The table below lists the band gap, volume per atom, density and formation energy of 7 crystals of space group Ama2. All values were calculated with PBE in Quantum ESPRESSO 7.5.

```
crystal	band gap (eV)	volume per atom (Å³)	density (g/cm³)	formation energy (eV/atom)
BaMgS2O7	0.522	13.4	3.81	-1.70
BaMgSe2O7	0.377	13.7	4.77	-1.48
BaMgTe2O7	1.818	14.8	5.41	-1.71
SnPb2S4	1.726	27.7	5.67	-0.45
HfWN2	0.000	11.0	14.67	-0.95
NbW3	0.000	16.8	15.93	0.07
TaW3	0.000	16.9	18.04	0.04
```

- The series BaMgS2O7 0.522 eV, BaMgSe2O7 0.377 eV, BaMgTe2O7 1.818 eV is instructive. Only one element changes, moving down a group of the periodic table, but the band gap does not change in one direction throughout.
- The table suggests an inverse connection between band gap and formation energy. Crystals with a larger band gap usually show a lower formation energy.
- The tendency does not hold for every pair. Compare SnPb2S4 and BaMgSe2O7: SnPb2S4 has the larger band gap (1.726 eV against 0.377 eV), while its formation energy is higher (-0.45 eV/atom against -1.48 eV/atom).

Measured band gaps are usually larger than those calculated with PBE.